This table holds calculated values of the electron affinity, ionisation energy and band gap for 8 films that contain hafnium, obtained with PBE in Quantum ESPRESSO 7.5. The calculations start from crystal structures relaxed with PBEsol.

| crystal | crystal structure | film | electron affinity (eV) | ionisation energy (eV) | band gap (eV) |
|---|---|---|---|---|---|
| Hf2SeO3(100) | – | 10 Å, Se at the surface | 4.755 | 5.609 | 0.854 |
| HfWO4(100) | P2_1 | 9.8 Å | 4.124 | 4.482 | 0.358 |
| ZrHfO4(010) | P2_1/m | 7.2 Å | 2.199 | 5.782 | 3.584 |
| HfGeO4(001) | P2/c | 9.9 Å | 3.066 | 5.705 | 2.638 |
| HfSiO4(010) | Cmmm | 16.3 Å | 5.453 | 6.995 | 1.542 |
| HfO2(001) | P2_1/c | 10.3 Å | 3.260 | 7.052 | 3.791 |
| HfSiC2(11-20) | R3m | 8.2 Å | 2.982 | 3.764 | 0.782 |
| HfTiO4(010) | P2_1/m | 7.7 Å | 3.507 | 7.416 | 3.909 |

HfTiO4(010) has the largest band gap in the table, 3.909 eV, and HfWO4(100) has the smallest, 0.358 eV. In most cases, a crystal with a higher ionisation energy also has a larger band gap. An exception is HfWO4(100): its ionisation energy of 4.482 eV is higher than that of HfSiC2(11-20) (3.764 eV), while its band gap of 0.358 eV is smaller than that of HfSiC2(11-20) (0.782 eV).